Exercise: elastic constant C11, bulk modulus and mean nearest-neighbour distance for crystals of space group I4_1md

The elastic constant C11, bulk modulus and mean nearest-neighbour distance of 10 crystals of space group I4_1md were calculated with MACE-MPA-0. The program was MACE 0.3.16. The results are in the table.

```
crystal,C11 (GPa),bulk modulus (GPa),mean nearest-neighbour distance (Å)
TiSiO4,466,244,1.8062
ScTaO4,391,192,2.0027
VMoB2,562,291,2.0549
ReMoB2,609,385,2.0649
NbN,646,355,2.2319
VS,287,162,2.3649
TaS,480,264,2.4975
NbS,423,282,2.5065
TaAs,378,200,2.6135
LaMgSi,95,59,2.8424
```

There is a trend. A higher elastic constant C11 tends to go with a higher bulk modulus. The trend fails for TiSiO4 and NbS. Their elastic constant C11 values are 466 GPa and 423 GPa. Their bulk modulus values are 244 GPa and 282 GPa. The bulk modulus of TiSiO4 is lower, although its elastic constant C11 is higher. NbN has the highest elastic constant C11 in the table, 646 GPa. The lowest elastic constant C11 belongs to LaMgSi, with 95 GPa. The series VS 287 GPa, NbS 423 GPa, TaS 480 GPa changes one element down a group. The elastic constant C11 increases at each step.